**Computed surface energy, mean nearest-neighbour distance and work function across films that contain titanium**

The table below lists the surface energy, mean nearest-neighbour distance and work function of 7 films that contain titanium, all calculated with PBEsol in CP2K 2026.2.

```
crystal        crystal structure    film  surface energy (J/m²)  mean nearest-neighbour distance (Å)  work function (eV)
TiNbC2(110)               P4/mmm   8.8 Å                    1.7                                2.119               4.058
HfTi2CN2(010)               Immm   6.6 Å                    1.6                                2.120               3.111
HfTiGe2(010)              P2_1/m   9.5 Å                    1.7                                2.599               3.671
LaTiSi2(100)              Pmn2_1   5.6 Å                    1.2                                2.616               3.325
TiNbRu2(110)             Heusler   6.6 Å                    2.5                                2.620               4.758
TiGe2(001)                  Fddd  10.9 Å                    1.7                                2.633               4.369
TiAl3(100)                I4/mmm   7.6 Å                    2.0                                2.710               4.609
```

Crystals with a higher surface energy mostly have a larger work function as well, though the trend is not strict. Compare HfTi2CN2(010) with LaTiSi2(100): the surface energy is higher for HfTi2CN2(010) (1.6 J/m² against 1.2 J/m²), while the work function is smaller (3.111 eV against 3.325 eV).